Below are 9 films with (11-20) faces with their ionisation energy and minimum direct gap, as calculated in SIESTA 5.4.2 with BLYP.

| crystal | crystal structure | film | ionisation energy (eV) | minimum direct gap (eV) |
|---|---|---|---|---|
| CdHgTeSe(11-20) | – | 9 Å, Se at the surface | 5.1 | 0.771 |
| CdHgTeS(11-20) | – | 9 Å, S at the surface | 5.1 | 0.690 |
| WO3(11-20) | P6/mmm | 8.6 Å | 6.6 | 0.702 |
| Al2PN(11-20) | P3m1 | 8.7 Å | 4.7 | 1.112 |
| HgCdTe2(11-20) | – | 9 Å, Te at the surface | 4.7 | 0.915 |
| Li4CdP2(11-20) | R-3m | 10.9 Å | 3.7 | 0.964 |
| Cd2TeS(11-20) | – | 8 Å, Te at the surface | 5.3 | 1.829 |
| Cd2SeS(11-20) | – | 8 Å, Se at the surface | 5.7 | 1.801 |
| CdS(11-20) | – | 8 Å, S at the surface | 5.7 | 1.874 |

We see no clear connection between the ionisation energy and the minimum direct gap here. WO3(11-20) comes out with the highest ionisation energy, at 6.6 eV, while Li4CdP2(11-20) has the lowest ionisation energy, at 3.7 eV.